## Computed density and lattice parameter c of some crystals of the NiAs type

Here we compare 10 crystals of the NiAs type by their density and lattice parameter c. The values are not measured but calculated, with LAK in VASP.

| crystal | density (g/cm³) | c (Å) |
|---|---|---|
| PtSn | 12.4 | 5.551 |
| TiSn | 6.0 | 6.698 |
| RhB | 9.1 | 4.198 |
| InN | 8.0 | 5.689 |
| MoN | 8.9 | 5.731 |
| GeSn | 6.1 | 6.835 |
| GeTe | 5.7 | 7.412 |
| PtSb | 12.0 | 5.624 |
| ZrS | 5.6 | 7.150 |
| NiSb | 8.3 | 5.242 |

Of all the crystals listed, PtSn has the highest density (12.4 g/cm³) and ZrS the lowest (5.6 g/cm³). On the whole, the lattice parameter c is smaller where the density is higher, though the tendency is not without exceptions. The tendency has exceptions. One is PtSn, which has a higher density than RhB (12.4 g/cm³ against 9.1 g/cm³) but a lattice parameter c of 5.551 Å, larger than the 4.198 Å of RhB. A similar departure is seen with PtSb and NiSb. The density of PtSb is higher than that of NiSb, 12.0 g/cm³ against 8.3 g/cm³, but its lattice parameter c, 5.624 Å, is larger than that of NiSb, which is 5.242 Å.